## Computed values of ionisation energy and band gap for films that contain nitrogen

The table below lists the ionisation energy and band gap of 13 films that contain nitrogen, as calculated with HSE06 in VASP. Before the values were computed, the structures were relaxed with PBE.

```
crystal         crystal structure                     film  ionisation energy (eV)  band gap (eV)
Si2N2O(010)                Cmc2_1                    8.3 Å                   7.481           4.33
AlN(11-20)               wurtzite                    9.4 Å                   6.680           4.17
BeSiN2(110)                 I-42d                    8.6 Å                   7.107           4.02
AlGa2N3(11-20)               P3m1                    9.5 Å                   6.483           2.96
YAl3N4(11-20)                P3m1                    4.9 Å                   4.954           2.58
Al2PN(11-20)                  R3m                    7.0 Å                   5.794           2.19
Si2GeN4(100)               P2_1/m                   13.5 Å                   7.513           2.12
InAlN2(11-20)                P3m1                   10.0 Å                   5.958           2.01
Ge3N4(0001)                P6_3/m                    7.8 Å                   6.751           1.80
YSc2AlN4(110)                   –  10 Å, Al at the surface                   5.174           1.46
Ca2HN(11-20)                P-3m1                    7.0 Å                   2.847           1.42
GeSnN2(010)                  Ima2                   11.7 Å                   4.823           1.26
Sr2NF(11-20)                    –    8 Å, F at the surface                   2.781           1.17
```

If the crystals are compared pairwise, the one with the larger band gap mostly also has the higher ionisation energy. The trend does not hold for AlN(11-20) and Si2GeN4(100): although AlN(11-20) has the larger band gap of the two (4.17 eV against 2.12 eV), its ionisation energy of 6.680 eV is lower than the 7.513 eV of Si2GeN4(100). The 3 crystals that contain silicon have a mean band gap of 3.49 eV, whereas the mean for the others is 2.10 eV. The band gap ranges from 1.17 eV for Sr2NF(11-20) to 4.33 eV for Si2N2O(010).